This file holds formation energy, mean nearest-neighbour distance and isotopically pure lattice thermal conductivity at 300 K for 6 crystals of three elements. The values come from PET-OMat-S calculations run in UPET.

| crystal | structure | formation energy (eV/atom) | mean nearest-neighbour distance (Å) | lattice thermal conductivity at 300 K, single isotopes (W/(m K)) |
|---|---|---|---|---|
| CdHg2S3 | Imm2 | −0.295 | 2.5795 | 1 |
| AlGa2As3 | I-4m2 | −0.381 | 2.4860 | 28 |
| GaAlAs2 | Pmn2_1 | −0.402 | 2.4818 | 30 |
| Ga2InP3 | Imm2 | −0.346 | 2.4118 | 41 |
| MgMoN2 | P6_3/mmc | −0.954 | 2.1488 | 61 |
| Al2In3N5 | R3m | −0.443 | 2.0069 | 43 |

The highest formation energy belongs to CdHg2S3 (−0.295 eV/atom). The lowest formation energy belongs to MgMoN2 (−0.954 eV/atom). The table shows a trend. Where the formation energy is higher, the isotopically pure lattice thermal conductivity at 300 K is mostly lower. One exception is Ga2InP3. It has a higher formation energy than AlGa2As3 (−0.346 eV/atom against −0.381 eV/atom), but its isotopically pure lattice thermal conductivity at 300 K is higher (41 W/(m K) against 28 W/(m K)).